The table below covers 8 point defects in crystals that contain zinc. For each one it gives the maximum atomic spin moment, maximum gap near the Fermi level and distance to the site's neighbours as I computed them with r2SCAN in the unnamed plane-wave code.

```
crystal,crystal structure,defect,max. spin moment of an atom (μB),max. gap near the Fermi level (eV),mean distance to neighbours (Å)
Zn3Al2Se6,R3,"Sn-doped, cell of 44 atoms",0.18,0.8,2.713
ZnTe,wurtzite,"Cr-doped, cell of 36 atoms",3.83,1.2,2.706
TiZnO3,R3c,"Cu-doped, cell of 40 atoms",0.68,1.3,2.094
ZnF2,Pbcn,25% Cu,0.79,1.6,2.029
Mg2ZnO3,P-3m1,16.7% N,0.52,1.8,2.088
ZnS,zinc blende,3.7% Au,0.23,2.1,2.452
ZnSnF6,R-3,"In-doped, cell of 32 atoms",0.12,4.5,2.071
ZrZnF6,Fm-3m,4.17% O,0.79,5.5,2.017
```

I get the largest maximum atomic spin moment for Cr-doped ZnTe, 3.83 μB, and the smallest maximum atomic spin moment for In-doped ZnSnF6, 0.12 μB. The distance to the site's neighbours tells you little about the maximum atomic spin moment in this table. I don't see a consistent pattern. Sn-doped Zn3Al2Se6 and Cr-doped ZnTe are a good example that a similar distance to the site's neighbours doesn't mean a similar maximum atomic spin moment. The distance to the site's neighbours values are 2.713 Å and 2.706 Å, the maximum atomic spin moment values 0.18 μB and 3.83 μB.